Calculated formation energy, volume per atom and minimum direct gap for crystals of space group P-4m2

Calculated with SCAN in VASP: formation energy, volume per atom and minimum direct gap of 7 crystals of space group P-4m2.

| crystal | formation energy (eV/atom) | volume per atom (Å³) | minimum direct gap (eV) |
|---|---|---|---|
| SiC3 | 0.40 | 7.9 | 2.3 |
| GeC3 | 0.85 | 8.7 | 1.8 |
| Ga3InN4 | -0.45 | 12.3 | 1.2 |
| Ga3InP4 | -0.41 | 21.5 | 1.7 |
| Ga3InAs4 | -0.35 | 24.0 | 0.4 |
| Al2SbAs | -0.37 | 26.0 | 1.0 |
| HgZnTe2 | -0.31 | 31.0 | 0.2 |

The table shows a tendency: a larger volume per atom goes mostly with a smaller minimum direct gap. Ga3InP4 and Ga3InN4 go against this. Ga3InP4 has the larger volume per atom (21.5 Å³ against 12.3 Å³), yet its minimum direct gap is larger: 1.7 eV against 1.2 eV.